Results for crystals of space group R-3m: density and volume per atom

This table gives calculated values, not measured ones: the density and volume per atom of 15 crystals of space group R-3m, obtained with PBE in the unnamed code.

| crystal | density (g/cm³) | volume per atom (Å³) |
|---|---|---|
| RhOs | 17.22 | 14.14 |
| TaWC2 | 14.90 | 10.83 |
| Hf3O2 | 13.29 | 14.18 |
| Hf2C | 13.15 | 15.53 |
| HfB | 11.58 | 13.57 |
| Ta3S4 | 8.34 | 19.09 |
| Bi2Te2O | 8.25 | 27.75 |
| La2SnO4 | 6.45 | 16.95 |
| CdF2 | 6.08 | 13.70 |
| Zn2Se3 | 6.02 | 20.28 |
| SnCl | 5.05 | 25.35 |
| YSe2 | 4.82 | 28.33 |
| SiGe7 | 4.76 | 23.38 |
| Si3As | 3.91 | 16.89 |
| Cl | 1.24 | 47.42 |

Crystals with a larger volume per atom mostly have a lower density. Counter to this tendency, the density of Bi2Te2O (8.25 g/cm³) is higher than that of Si3As (3.91 g/cm³), even though the volume per atom of Bi2Te2O is larger (27.75 Å³ vs 16.89 Å³). Density equals the mean atomic mass over the volume per atom. For Bi2Te2O the mean atomic mass is 137.8 u, for Si3As it is 39.8 u, and this gap is large enough that Bi2Te2O ends up denser despite its larger volume per atom. The volume per atom ranges from 10.83 Å³ for TaWC2 to 47.42 Å³ for Cl.

Volumes from PBE tend to come out slightly above measured values, which makes the densities slightly too low.